**Calculated outward shift of the neighbours and maximum gap near the Fermi level of point defects in crystals that contain tellurium**

All entries in the table below, the outward shift of the neighbours and maximum gap near the Fermi level of 12 point defects in crystals that contain tellurium, are results of calculations with PBEsol performed in GPAW 26.7.0.

| crystal | crystal structure | defect | mean outward shift of neighbours (Å) | max. gap near the Fermi level (eV) |
|---|---|---|---|---|
| Zn3Cd3Te5Se | P3m1 | Te-on-Zn antisite (next to 1 Se and 3 Te), cell of 36 atoms | 0.301 | 0.3 |
| Ge4SnTe5 | Cm | Sn-on-Ge antisite (site 2 of 4), cell of 30 atoms | 0.095 | 0.2 |
| Ge2TeSe | Cm | Se-on-Te antisite (site 1 of 3), cell of 36 atoms | −0.068 | 0.2 |
| BiSbTe3 | – | Bi-on-Te antisite (next to 2 Bi and 1 Sb), sheet, cell of 20 atoms | −0.087 | 0.6 |
| Ge3TeSeS | Cm | Se-on-Te antisite, cell of 24 atoms | −0.074 | 0.3 |
| ScBiSb2Te6 | – | Te vacancy (site 4 of 6), sheet, cell of 19 atoms | −0.129 | 0.2 |
| TaNbCu6Te8 | P-42m | Cu vacancy (site 1 of 3), cell of 31 atoms | −0.058 | 0.8 |
| LiGaTe2 | P-4m2 | Te vacancy, cell of 31 atoms | −0.198 | 0.4 |
| W3TeS5 | – | W vacancy (next to 5 S and 1 Te), sheet, cell of 26 atoms | −0.057 | 0.7 |
| BiSb3Te5Se | – | Sb vacancy (site 2 of 3), sheet, cell of 19 atoms | −0.036 | 0.5 |
| Al2TeSe | – | Te-on-Se antisite, sheet, cell of 36 atoms | 0.090 | 1.5 |
| ZnTe | P6_222 | Te vacancy, cell of 23 atoms | 0.022 | 0.4 |

In this table, the maximum gap near the Fermi level and the outward shift of the neighbours show no clear relation to each other. The outward shift of the neighbours spans a range from −0.198 Å for the Te vacancy in LiGaTe2 to 0.301 Å for the Te-on-Zn antisite in Zn3Cd3Te5Se.